### Crystals that contain sulfur: formation energy and minimum direct gap

The table lists the formation energy and minimum direct gap of 16 crystals that contain sulfur, calculated with PBE+D3(BJ) in Quantum ESPRESSO. The mean atomic mass does not come from the calculations. It follows directly from the formula.

\begin{tabular}{lrrr}
\hline
crystal & mean atomic mass (u) & formation energy (eV/atom) & minimum direct gap (eV) \\
\hline
MgHgS10 (C2/m) & 45.5 & -0.126 & 0.245 \\
As4Te3S3 (R3m) & 77.9 & -0.108 & 0.325 \\
ZnS (P6\_3/mmc) & 48.7 & -0.613 & 1.608 \\
Bi2Sb2TeSe3S2 (Pm) & 109.0 & -0.319 & 0.219 \\
Bi2SBr2O (P-4m2) & 104.3 & -0.832 & 1.609 \\
SiS2 (Ibam) & 30.7 & -0.745 & 2.996 \\
SiSn3S8 (C2/m) & 53.4 & -0.558 & 1.218 \\
Mg2SiSe6S (R3) & 58.3 & -0.535 & 0.918 \\
Al4TeSeS2 (R3m) & 47.3 & -0.644 & 1.135 \\
BiSbS3 (R3m) & 85.4 & -0.407 & 0.383 \\
AgSO3 (P2\_1/m) & 37.6 & -0.552 & 1.466 \\
Sn3Se4S2 (Cm) & 81.8 & -0.415 & 0.663 \\
ZnGa2S4 (P-42m) & 47.6 & -0.832 & 2.112 \\
GaS (R3m) & 50.9 & -0.734 & 1.617 \\
Sb2S3 (C2/m) & 67.9 & -0.343 & 0.869 \\
ZnS (NiAs type) & 48.7 & -0.603 & 1.788 \\
\hline
\end{tabular}

The mean formation energy is -0.356 eV/atom over the 3 crystals that contain antimony and -0.561 eV/atom over the others. A larger minimum direct gap usually goes with a lower formation energy in this set. Compare As4Te3S3 and Bi2Sb2TeSe3S2. The minimum direct gap of As4Te3S3 is larger, 0.325 eV against 0.219 eV, yet its formation energy of -0.108 eV/atom is higher than the -0.319 eV/atom of Bi2Sb2TeSe3S2.